The following table gives calculated values of density, shear modulus, elastic constant C44 and transverse speed of sound for 9 crystals that contain cadmium. The calculations were carried out in VASP 6.6.1 at the PBE level.

```
crystal                    density (g/cm³)  shear modulus (GPa)  C44 (GPa)  transverse speed of sound (km/s)
TaCdO3 (cubic perovskite)              8.7                 59.1       32.6                             2.612
In2CdSe4 (spinel)                      5.6                 16.3       27.2                             1.702
ZnCd2Te3 (P3m1)                        5.5                 15.2       13.4                             1.668
ZnCd2Se3 (P3m1)                        5.3                 17.3       15.1                             1.811
Al2CdSe4 (spinel)                      4.9                 25.9       42.0                             2.309
MgCd2Se3 (P6_3mc)                      4.7                 14.9       13.1                             1.790
MgCdTe2 (P3m1)                         4.6                 12.4       10.5                             1.644
MgCd2S3 (P6_3mc)                       3.8                 17.7       15.7                             2.157
Ca2ZnCdS4 (P4/mmm)                     3.8                 35.6       29.9                             3.080
```

Comparing the density with the elastic constant C44, we find no consistent pattern in these data.